Crystals of space group P2_1 that contain oxygen: calculated band gaps

This table covers 9 crystals of space group P2_1 that contain oxygen. The columns give band gaps, calculated with PBEsol using GPAW. The geometries used here were relaxed with r2SCAN first. The mean atomic mass is not a result of the calculations. It follows from the formula.

```
crystal   mean atomic mass (u)  band gap (eV)
HfMoO4                      56          0.000
ZrHfO4                      56          3.672
SiGeAs2O                    53          0.920
WMoO6                       47          1.158
ZrGeO4                      38          3.223
SiGeP2O                     36          1.242
ZrTiO4                      34          2.553
SiGeN2O                     29          3.895
SiGeO4                      27          4.650
```

Where the band gap is larger, the mean atomic mass is usually lower. One exception involves ZrHfO4 and SiGeP2O. Of the two, ZrHfO4 has the larger band gap, 3.672 eV to 1.242 eV. Its mean atomic mass, at 56 u, is higher than the 36 u of SiGeP2O.

These results do not tell us whether every crystal here can be made. Some of them exist only on paper.